The table lists the density of states near the Fermi level and mean nearest-neighbour distance of 11 crystals that contain hafnium. All values were calculated with PBE in SIESTA.

```
crystal                DOS within 0.2 eV of the Fermi level (states/eV per atom)  mean nearest-neighbour distance (Å)
Zr2HfAlN4 (I-4m2)                                                          0.207                                 2.15
HfTaVN3 (P3m1)                                                             0.597                                 2.17
ZrHfTiN3 (I4mm)                                                            0.355                                 2.19
Hf3GeSnC3 (R3m)                                                            0.243                                 2.22
ZrHf3N4 (Imm2)                                                             0.249                                 2.28
HfNb3Si4 (Pmmm)                                                            0.475                                 2.63
HfWSi4 (Cmmm)                                                              0.331                                 2.69
HfSiGe (F222)                                                              0.331                                 2.70
HfMo (Cmmm)                                                                1.068                                 2.80
HfPdSn (half-Heusler)                                                      0.731                                 2.84
ZrHfNb4 (F-43m)                                                            1.869                                 2.93
```

The density of states near the Fermi level and the mean nearest-neighbour distance tend to go together. A higher density of states near the Fermi level mostly comes with a larger mean nearest-neighbour distance. An exception appears with HfTaVN3 and HfWSi4. Of the two, HfTaVN3 has the higher density of states near the Fermi level: 0.597 states/eV per atom versus 0.331 states/eV per atom. Its mean nearest-neighbour distance, however, is smaller: 2.17 Å versus 2.69 Å. ZrHfTiN3 and ZrHf3N4 give another counterexample. Here ZrHfTiN3 has a higher density of states near the Fermi level than ZrHf3N4, at 0.355 states/eV per atom versus 0.249 states/eV per atom. But the mean nearest-neighbour distance of ZrHfTiN3 is smaller, at 2.19 Å versus 2.28 Å. ZrHfNb4 has the largest mean nearest-neighbour distance here, 2.93 Å. Zr2HfAlN4 has the smallest, 2.15 Å.